Table of densities of states near the Fermi level for crystals of three elements

Listed below are the densities of states near the Fermi level of 10 crystals of three elements. The numbers come from calculations with PBE as the method and FLEUR as the code. Structural relaxation was not part of these runs. It had been done before, with PBEsol. Mean atomic masses were worked out from the formulas and do not depend on the method of calculation.

```
crystal   structure  DOS within 0.2 eV of the Fermi level (states/eV per atom)  mean atomic mass (u)
PdPtSi2      Pmn2_1                                                        0.3                  89.4
Mo3SiC4       P-43m                                                        0.7                  45.5
Ti2AlPt      P4/mmm                                                        1.1                  79.4
CaGaN        P4/nmm                                                        0.1                  41.3
Ni2SbAs       P-6m2                                                        0.5                  78.5
TaW2B6       P6/mmm                                                        0.4                  68.2
Zr2Hf3C5       R-3m                                                        0.1                  77.8
TiNbAl2        Cmmm                                                        0.6                  48.7
Gd2AuSn4      P-4m2                                                        0.5                 140.9
ZrAgGe       I4/mmm                                                        0.3                  90.6
```

Ti2AlPt and Ni2SbAs sit almost level in mean atomic mass (79.4 u and 78.5 u), while their density of states near the Fermi level values, 1.1 states/eV per atom and 0.5 states/eV per atom, are well apart. In these data the density of states near the Fermi level does not follow the mean atomic mass in any evident way.